Using PBE0@PBE in GPAW, we calculated the band gaps of 18 crystals that contain phosphorus, and the results are listed below. Before these calculations, the crystal structures were relaxed with LDA. For mean atomic mass, the formula is all that is needed, so this column is not a calculated property.

```
crystal            band gap (eV)  mean atomic mass (u)
GaP (wurtzite)             2.863                    50
YZn3As2P (P-6m2)           2.004                    67
AlPO4 (P3_121)             8.610                    20
InP (wurtzite)             2.262                    73
In3AsP2 (P6_3mc)           1.765                    80
BP (wurtzite)              2.218                    21
GaP (zinc blende)          2.867                    50
Sr3P2O8 (R-3m)             8.570                    35
InP (zinc blende)          2.170                    73
Ga2AsP (R3m)               2.684                    61
AlP (zinc blende)          2.918                    29
GaIn2P3 (Cm)               2.284                    65
AlGa2P3 (Cm)               2.823                    43
Al3AsP2 (P3m1)             2.652                    36
AlGa2P3 (Imm2)             2.841                    43
AlP (wurtzite)             3.317                    29
BPO4 (P3_121)             10.297                    18
AlGaIn2P4 (Pmm2)           2.861                    56
```

A higher mean atomic mass mostly comes with a smaller band gap in this table, though not in every case. Counterexample: GaP (wurtzite), mean atomic mass 50 u, band gap 2.863 eV, against BP, mean atomic mass 21 u, band gap 2.218 eV. The mean atomic mass is higher for GaP (wurtzite), the band gap larger. The largest band gap in the table belongs to BPO4 (10.297 eV). The smallest band gap belongs to In3AsP2 (1.765 eV). The series BP 2.218 eV, AlP (wurtzite) 3.317 eV, GaP (wurtzite) 2.863 eV, InP (wurtzite) 2.262 eV swaps a single element for the next one down the same group, and the band gap goes up at some steps and down at others.